Films with (11-20) faces that contain phosphorus and their calculated mean nearest-neighbour distance and surface energy

Calculated values of the mean nearest-neighbour distance and surface energy are reported for 11 films with (11-20) faces that contain phosphorus. MACE 0.3.16 was used throughout, with MACE-MPA-0+D3(BJ) as the method.

| crystal | crystal structure | film | mean nearest-neighbour distance (Å) | surface energy (J/m²) |
|---|---|---|---|---|
| In5Sb2AsP2(11-20) | R3m | 4.4 Å | 2.604 | 0.54 |
| In4AsP3(11-20) | R3m | 4.2 Å | 2.519 | 0.65 |
| Al4GaSb4P(11-20) | R3m | 8.5 Å | 2.548 | 0.67 |
| Al2SbP(11-20) | P3m1 | 10.2 Å | 2.413 | 0.67 |
| GaInP2(11-20) | P3m1 | 4.0 Å | 2.356 | 0.71 |
| InP(11-20) | wurtzite | 6.3 Å | 2.531 | 0.72 |
| GaBP2(11-20) | R3m | 7.0 Å | 2.030 | 0.76 |
| Ga4InAs2P3(11-20) | R3m | 6.0 Å | 2.380 | 0.82 |
| In2PN(11-20) | P3m1 | 5.8 Å | 2.226 | 0.82 |
| Al3As2P(11-20) | P3m1 | 6.0 Å | 2.369 | 0.93 |
| AlP(11-20) | wurtzite | 3.9 Å | 2.288 | 0.95 |

- Among the crystals considered, In5Sb2AsP2(11-20) has the largest mean nearest-neighbour distance, at 2.604 Å, while the smallest mean nearest-neighbour distance, 2.030 Å, is obtained for GaBP2(11-20).
- A higher surface energy is generally accompanied by a smaller mean nearest-neighbour distance, although the trend is not strict.
- Contrary to this tendency, Al3As2P(11-20) has a higher surface energy than GaBP2(11-20) (0.93 J/m² against 0.76 J/m²), while its mean nearest-neighbour distance is larger (2.369 Å against 2.030 Å).
- A further exception is found for InP(11-20) and Al2SbP(11-20). Although the surface energy of InP(11-20) is higher (0.72 J/m² against 0.67 J/m²), its mean nearest-neighbour distance is larger (2.531 Å against 2.413 Å).